## Table of lattice parameter c and volume per atom for crystals with the rutile structure

Here are 11 crystals with the rutile structure. The columns show lattice parameter c and volume per atom. These are calculated values. The method is SevenNet-l3i5, and the program is SevenNet.

```json
[
  {"crystal": "MnF2", "c (Å)": 3.348, "volume per atom (Å³)": 13.8},
  {"crystal": "ZnF2", "c (Å)": 3.188, "volume per atom (Å³)": 12.2},
  {"crystal": "Zr2N", "c (Å)": 3.313, "volume per atom (Å³)": 16.4},
  {"crystal": "TaO2", "c (Å)": 2.892, "volume per atom (Å³)": 12.0},
  {"crystal": "RuSn2", "c (Å)": 3.342, "volume per atom (Å³)": 24.1},
  {"crystal": "OsS2", "c (Å)": 3.544, "volume per atom (Å³)": 17.4},
  {"crystal": "Hf2N", "c (Å)": 3.253, "volume per atom (Å³)": 15.5},
  {"crystal": "NbS2", "c (Å)": 3.352, "volume per atom (Å³)": 20.6},
  {"crystal": "Ti2N", "c (Å)": 3.036, "volume per atom (Å³)": 12.4},
  {"crystal": "OsSe2", "c (Å)": 3.785, "volume per atom (Å³)": 20.7},
  {"crystal": "PdF2", "c (Å)": 3.371, "volume per atom (Å³)": 14.2}
]
```

The top value of the volume per atom belongs to RuSn2: 24.1 Å³. The bottom value belongs to TaO2: 12.0 Å³. There is a trend here. Where the volume per atom is larger, the lattice parameter c is mostly larger as well. An exception is RuSn2 compared with OsS2. Its volume per atom is larger: 24.1 Å³ versus 17.4 Å³. Its lattice parameter c is smaller: 3.342 Å versus 3.544 Å. One element moves down its group in Ti2N 12.4 Å³, Zr2N 16.4 Å³, Hf2N 15.5 Å³. The volume per atom rises at some steps and falls at others. Split the table into two groups. The 3 crystals that contain fluorine have a mean volume per atom of 13.4 Å³. The rest average 17.4 Å³.